For 13 films with (110) faces, the band gap and surface energy were computed with r2SCAN using GPAW 26.7.0, and the results are collected in the following table.

```
crystal        crystal structure    film  band gap (eV)  surface energy (J/m²)
SrC2(110)                 I4/mmm   8.7 Å            2.1                    0.4
HgSe(110)            zinc blende  13.0 Å            0.6                    0.2
MgGaIn2(110)               I-4m2   8.8 Å            0.0                    0.6
CuInS2(110)                I-42d   7.8 Å            0.9                    0.5
HfAl(110)                   Cmcm   6.2 Å            0.0                    2.3
Ti2AlCu(110)                Pmmm   4.6 Å            0.0                    1.8
ZrTi2CN2(110)             I4/mmm   4.4 Å            0.0                    1.5
TiO2(110)                 rutile   6.5 Å            2.8                    0.5
TiVCN(110)                P4/mmm   6.2 Å            0.0                    1.5
RbBr(110)              rock salt   9.9 Å            4.5                    0.2
TiRu(110)              CsCl type  12.9 Å            0.0                    2.8
Ir(110)                      fcc   8.1 Å            0.0                    3.1
CuAg(110)                 P4/nmm   7.9 Å            0.0                    1.2
```

In general, the surface energy is lower where the band gap is larger. Compare TiO2(110) and HgSe(110): the band gap is larger for TiO2(110) (2.8 eV against 0.6 eV), whereas the surface energy of TiO2(110) is higher (0.5 J/m² against 0.2 J/m²). This does not follow the tendency.